**A table of maximum gap near the Fermi level and maximum atomic spin moment for point defects in crystals that contain indium**

Below are the maximum gap near the Fermi level and maximum atomic spin moment of 12 point defects in crystals that contain indium, obtained from LDA calculations in Quantum ESPRESSO.

```
crystal     crystal structure                                                               defect  max. gap near the Fermi level (eV)  max. spin moment of an atom (μB)
InCuO2               P6_3/mmc                                                              6.25% N                                0.54                             0.172
Sc2AlInN4                P2/m  Mn-doped, −0.5% biaxial strain in the (001) plane, cell of 32 atoms                                0.69                             1.851
ZnIn2S4                spinel                                         In vacancy, cell of 27 atoms                                1.09                             0.094
Sc2Al2InN5                R3m                                           Zn-doped, cell of 40 atoms                                1.14                             0.144
ScIn3O6                    R3                                           Pb-doped, cell of 40 atoms                                1.37                             0.128
ZnAlInS4                  I-4                                           Ge-doped, cell of 35 atoms                                1.47                             0.151
AlGaIn2O6               P-6m2                                            N-doped, cell of 40 atoms                                1.52                             0.417
AlIn3O6                    R3                           In vacancy (site 2 of 3), cell of 39 atoms                                1.84                             0.320
GaInO3                    R3c                                         Ga vacancy, cell of 39 atoms                                1.97                             0.299
In2O3                    R-3c                                                               25% Li                                2.23                             0.343
AlInO3                    R3c                                           Zn-doped, cell of 40 atoms                                2.39                             0.109
AlGa2InO6                  R3                                           Cd-doped, cell of 40 atoms                                2.70                             0.103
```

The smallest maximum atomic spin moment, 0.094 μB, belongs to the In vacancy in ZnIn2S4, and the largest, 1.851 μB, to Mn-doped Sc2AlInN4. No consistent trend links the maximum gap near the Fermi level to the maximum atomic spin moment here. Crystals that contain scandium, 3 in number, average 0.708 μB in maximum atomic spin moment, while the remainder average 0.223 μB.